**Crystals of space group I4/mmm: elastic constant C11 and band gap**

Calculations with PBE in SIESTA supply the elastic constant C11 and band gap of 10 crystals of space group I4/mmm, and these values make up the table below.

```
crystal,C11 (GPa),band gap (eV)
ZnCd2,72,0.0
TiH2,210,0.0
Al2Mo,102,0.0
Mg3Cu2O5,283,0.0
Li3AuI4,45,0.0
Lu2InN3,331,0.6
CaSc2CO2,157,0.6
Sr4Sb2O,88,1.1
Sr4As2O,106,1.3
Li2PtH4,80,1.9
```

The highest elastic constant C11 in the table belongs to Lu2InN3 (331 GPa), the lowest to Li3AuI4 (45 GPa). For these crystals, knowing the band gap tells us little about the elastic constant C11.